**Mean nearest-neighbour distance, density of states near the Fermi level and surface energy of films that contain iridium**

The table below lists the mean nearest-neighbour distance, density of states near the Fermi level and surface energy of 11 films that contain iridium, all calculated with PBE in VASP.

| crystal | crystal structure | film | mean nearest-neighbour distance (Å) | DOS within 0.2 eV of the Fermi level (states/eV per atom) | surface energy (J/m²) |
|---|---|---|---|---|---|
| PdIr4(100) | C2/m | 4.0 Å | 2.62 | 1.86 | 2.6 |
| RhIr(110) | Pmmm | 4.4 Å | 2.64 | 1.68 | 2.2 |
| Co2NiIr(110) | Pmmm | 4.2 Å | 2.47 | 1.48 | 2.0 |
| MgMn2Ir(100) | Ama2 | 4.5 Å | 2.59 | 0.95 | 1.3 |
| IrW(001) | Pmma | 9.7 Å | 2.71 | 0.86 | 2.5 |
| NbIrGe(001) | Pnma | 11.2 Å | 2.55 | 0.69 | 2.3 |
| RhIrO4(010) | Cmmm | 12.9 Å | 1.97 | 0.68 | 1.1 |
| Al2PtIr(110) | P4/mmm | 4.1 Å | 2.62 | 0.62 | 1.9 |
| NiIrGe2(100) | Pmn2_1 | 5.4 Å | 2.41 | 0.50 | 1.5 |
| NiIrSiGe(100) | Pmn2_1 | 5.3 Å | 2.34 | 0.50 | 1.7 |
| Al4CuIr(100) | I422 | 9.1 Å | 2.49 | 0.39 | 1.4 |

Of all the crystals in the table, PdIr4(100) has the highest surface energy at 2.6 J/m², while RhIrO4(010) has the lowest surface energy at 1.1 J/m². A larger mean nearest-neighbour distance mostly goes with a higher surface energy here, although the trend is not strict. Not every crystal fits, though. MgMn2Ir(100) has a larger mean nearest-neighbour distance than Co2NiIr(110) (2.59 Å against 2.47 Å), yet a lower surface energy (1.3 J/m² against 2.0 J/m²).